I ran PET-OMat-S calculations in UPET 0.3.1 for 18 crystals of space group Imm2, and the table below gives the mean nearest-neighbour distance, minimum optical phonon frequency and Debye temperature that came out of them.

```
crystal	mean nearest-neighbour distance (Å)	min. optical phonon at Γ (cm⁻¹)	elastic Debye temperature (K)
Au2GeSe3	2.51	22.3	155
ZnCd2Te2Se	2.70	35.7	185
NaLiAu2Ge2	2.71	41.7	196
TaNbBi2	2.88	73.9	202
MgCd2Se2S	2.56	44.0	213
Mg5TeSe3S	2.59	43.0	245
GePb5C4	2.38	43.2	256
Zn3TeSeS	2.48	54.0	264
GaIn2SbP2	2.50	60.4	276
Si4GeSn5	2.57	53.0	293
Ge2Sn5C3	2.31	33.1	317
CoNiIrSi6	2.34	104.5	364
SiGe8C	2.36	62.1	376
CoNiRuSi6	2.35	115.6	406
FeCoPd	2.49	163.7	461
ZrMoP2	2.52	158.1	469
ZrNb2CN2	2.22	124.7	626
TaCrN2	2.12	239.4	647
```

No crystal in the table has a Debye temperature above that of TaCrN2, which is 647 K, or below that of Au2GeSe3, which is 155 K. The minimum optical phonon frequency follows the Debye temperature fairly well, in the sense that crystals whose Debye temperature is higher mostly have a higher minimum optical phonon frequency too.

Not every pair fits, though. Ge2Sn5C3 has a Debye temperature of 317 K and TaNbBi2 one of 202 K, so Ge2Sn5C3 is the one with the higher Debye temperature, and still its minimum optical phonon frequency of 33.1 cm⁻¹ is lower than the 73.9 cm⁻¹ of TaNbBi2. The 5 crystals that contain selenium have a mean Debye temperature of 212 K, while the others average 376 K.